The mean nearest-neighbour distance and maximum zone-centre phonon frequency without LO shift of 9 crystals of four elements appear in the table that follows. They come from calculations with PET-OMat-S, carried out in UPET.

| crystal | mean nearest-neighbour distance (Å) | max. phonon at Γ, no LO shift (cm⁻¹) |
|---|---|---|
| TiCdSbN (P3m1) | 2.17 | 766.4 |
| ScTi2BiO6 (P4/mmm) | 2.11 | 742.0 |
| TiNbV2O8 (C2/m) | 1.98 | 713.3 |
| CrFeBAs (Pmn2_1) | 2.12 | 644.9 |
| CoIrSiGe (Pmm2) | 2.40 | 327.2 |
| MnFe2CoNi8 (Pmm2) | 2.48 | 282.2 |
| La2ZnNiSb4 (P-4m2) | 2.94 | 174.9 |
| Cd3Pb2TeSe4 (Cm) | 2.75 | 171.5 |
| CdSnTeSe (R3m) | 2.95 | 144.4 |

Crystals with a larger mean nearest-neighbour distance tend, on the whole, to have a lower maximum zone-centre phonon frequency without LO shift. Compare TiCdSbN with TiNbV2O8. The mean nearest-neighbour distance of TiCdSbN is larger (2.17 Å against 1.98 Å), while its maximum zone-centre phonon frequency without LO shift is higher (766.4 cm⁻¹ against 713.3 cm⁻¹). Splitting the table, the mean maximum zone-centre phonon frequency without LO shift is 740.6 cm⁻¹ for the 3 crystals that contain titanium and 290.9 cm⁻¹ for the remaining ones. The maximum zone-centre phonon frequency without LO shift is highest for TiCdSbN (766.4 cm⁻¹) and lowest for CdSnTeSe (144.4 cm⁻¹).